The values in this table are density, density of states near the Fermi level and band gap for 11 crystals that contain sulfur, calculated in Quantum ESPRESSO at the PBE level.

```
crystal    structure  density (g/cm³)  DOS within 0.2 eV of the Fermi level (states/eV per atom)  band gap (eV)
GaAuS2          C2/m             7.45                                                        0.3            0.0
HfWS5           I4mm             3.54                                                        0.5            0.0
MgCu2SiS4      P-3m1             3.31                                                        0.4            0.0
Na2ZrWS4       P-6m2             4.89                                                        0.7            0.0
V2S5          I4/mmm             2.13                                                        0.7            0.0
AsS        rock salt             4.61                                                        0.6            0.0
TaInS2         P-6m2             6.97                                                        0.4            0.0
Y4PS3          Pm-3m             4.66                                                        0.4            0.0
LaTiSO2       P4/mmm             5.42                                                        0.4            0.0
W4SN           I-4m2            15.47                                                        0.8            0.0
Hf2SN           Pmm2            11.33                                                        0.5            0.0
```

Comparing the density with the density of states near the Fermi level across the table, no obvious trend shows up. At the top end of the density column sits W4SN with 15.47 g/cm³. At the bottom end sits V2S5 with 2.13 g/cm³.